For 6 crystals of space group R3, the effective hole mass and minimum direct gap were calculated with LAK in VASP and are given in the table. All calculations use structures relaxed earlier with r2SCAN.

| crystal | hole mass (mₑ) | minimum direct gap (eV) |
|---|---|---|
| InSnPS6 | 0.7 | 1.5 |
| SnAsPS6 | 0.5 | 1.0 |
| Mg2SiGeSe6 | 0.5 | 1.1 |
| Lu2YScO6 | 1.3 | 4.7 |
| LaYAl2O6 | 2.0 | 4.9 |
| SnSbPS6 | 0.6 | 1.0 |

Averaged over the 3 crystals that contain sulfur, the minimum direct gap is 1.2 eV. For the remaining crystals it is 3.6 eV. Where the effective hole mass is larger, the minimum direct gap is mostly larger too. An exception: SnSbPS6, with effective hole mass 0.6 mₑ, has a minimum direct gap of 1.0 eV, while Mg2SiGeSe6, with effective hole mass 0.5 mₑ, has 1.1 eV. So SnSbPS6 has the larger effective hole mass, but its minimum direct gap is smaller. Whether each of these crystals can be made is not shown by such calculations. Some of them exist only on paper.